Here we collect the maximum atomic spin moments of 10 crystals of space group R-3m that contain oxygen. The values come from calculations with r2SCAN, run in VASP. All structures were first relaxed with PBE+U. The calculations here used those structures. The column for mean atomic mass does not come from the calculations. It is taken from the formula.

\begin{tabular}{lrr}
\hline
crystal & mean atomic mass (u) & max. spin moment of an atom (μB) \\
\hline
K2NiSe2O6 & 36 & 1.69 \\
Na4Fe3BiO8 & 37 & 4.08 \\
TaCr3Tl2O8 & 62 & 3.06 \\
MnCr3Co2O8 & 33 & 3.90 \\
Na2HfCr3O8 & 36 & 2.71 \\
KMn2O3 & 33 & 4.42 \\
K2MnSe2O6 & 35 & 4.57 \\
Li3Ni3TeO8 & 30 & 1.46 \\
Li4FeNi3O8 & 24 & 3.71 \\
SrNb2V2O11 & 34 & 0.00 \\
\hline
\end{tabular}

The smallest maximum atomic spin moment belongs to SrNb2V2O11 (0.00 μB). The largest belongs to K2MnSe2O6 (4.57 μB). There is no clear trend between the mean atomic mass and the maximum atomic spin moment among these crystals.